## Crystals that contain magnesium and their mean nearest-neighbour distance and density

We consider 19 crystals that contain magnesium. Their mean nearest-neighbour distance and density were calculated with UPET at the PET-OMat-S level and are listed below. The mean atomic mass follows from the formula and is therefore not a calculated result.

```
crystal                mean atomic mass (u)  mean nearest-neighbour distance (Å)  density (g/cm³)
LiMgP (half-Heusler)                  20.74                                 2.60             1.91
MgZnC2N4 (I2_12_12_1)                 21.22                                 1.43             2.52
Mg2CrSeO8 (Amm2)                      25.63                                 1.73             3.34
Mg3PCl3 (Pm-3m)                       30.03                                 2.62             2.43
Mg4SiSn3N8 (P3m1)                     37.09                                 1.96             4.56
SrMgCl4 (P4/mmm)                      42.29                                 2.86             2.78
Mg4TeSeS2 (P2/m)                      45.99                                 2.70             3.67
Mg3Cd (P6_3/mmc)                      46.33                                 3.12             3.52
MgZn5P4 (P-42m)                       47.51                                 2.47             4.11
LaMg2 (I4_1/amd)                      62.51                                 3.28             3.68
MgCuAgSiSe4 (I-4)                     67.46                                 2.42             4.66
Mg2CdPI2Cl (P4/mmm)                   68.75                                 2.85             4.23
LaMgGa (P-62m)                        77.65                                 3.03             5.02
MgCd2Se3 (I-4m2)                      81.01                                 2.64             4.66
Mg3ZnTe4 (P-43m)                      81.09                                 2.75             4.04
Ca2MgHgPd (Imm2)                      82.29                                 2.94             5.34
Ba4MgZnAs4 (I222)                     93.87                                 2.93             4.86
MgZn3Cd4Te5Se3 (Pm)                   96.56                                 2.64             5.19
MgCdTe2 (P4/mmm)                      97.98                                 3.03             5.83
```

Of the crystals listed, MgCdTe2 has the highest density, 5.83 g/cm³, and LiMgP the lowest, 1.91 g/cm³. In general, a higher mean atomic mass goes together with a higher density.

LaMg2 and Mg4SiSn3N8 form an exception: with mean atomic mass values of 62.51 u and 37.09 u, the density of LaMg2 (3.68 g/cm³) is lower than that of Mg4SiSn3N8 (4.56 g/cm³). Its atoms taking up more room (28.22 Å³ against 13.51 Å³), LaMg2 is the less dense of the two, even though its atoms are heavier than those of Mg4SiSn3N8. Of the crystals in the table, 4 contain phosphorus. Their mean density is 3.17 g/cm³, and that of the others 4.24 g/cm³.